## Computed shear modulus, bulk modulus, mean nearest-neighbour distance and maximum zone-centre phonon frequency without LO shift for crystals of space group C2/m

All values of shear modulus, bulk modulus, mean nearest-neighbour distance and maximum zone-centre phonon frequency without LO shift in the table refer to 11 crystals of space group C2/m and were computed with UPET 0.3.1 at the PET-OMat-S+D3(BJ) level.

| crystal | shear modulus (GPa) | bulk modulus (GPa) | mean nearest-neighbour distance (Å) | max. phonon at Γ, no LO shift (cm⁻¹) |
|---|---|---|---|---|
| Sc6AlInN8 | 145 | 205.2 | 2.1704 | 649.28 |
| LaSc6InN8 | 114 | 178.8 | 2.2204 | 623.90 |
| YSc4N5 | 149 | 191.9 | 2.2241 | 617.61 |
| ScInN2 | 113 | 183.5 | 2.2506 | 591.45 |
| ZrPtS4 | 26 | 42.7 | 2.4478 | 357.51 |
| HfSn2S6 | 23 | 39.4 | 2.5610 | 331.54 |
| GaAgBr4 | 9 | 20.6 | 2.5895 | 228.86 |
| InSbS | 12 | 20.5 | 2.6396 | 268.68 |
| CaCdCl4 | 9 | 18.9 | 2.6771 | 253.18 |
| BiSbSe3 | 20 | 37.9 | 2.8462 | 193.13 |
| MgCdI4 | 9 | 19.0 | 2.9355 | 230.87 |

In general, a higher maximum zone-centre phonon frequency without LO shift goes along with a smaller mean nearest-neighbour distance in this set. This trend does not hold for every pair, however. Of CaCdCl4 and GaAgBr4, CaCdCl4 has the higher maximum zone-centre phonon frequency without LO shift (253.18 cm⁻¹ against 228.86 cm⁻¹), yet its mean nearest-neighbour distance (2.6771 Å) is larger than that of GaAgBr4 (2.5895 Å).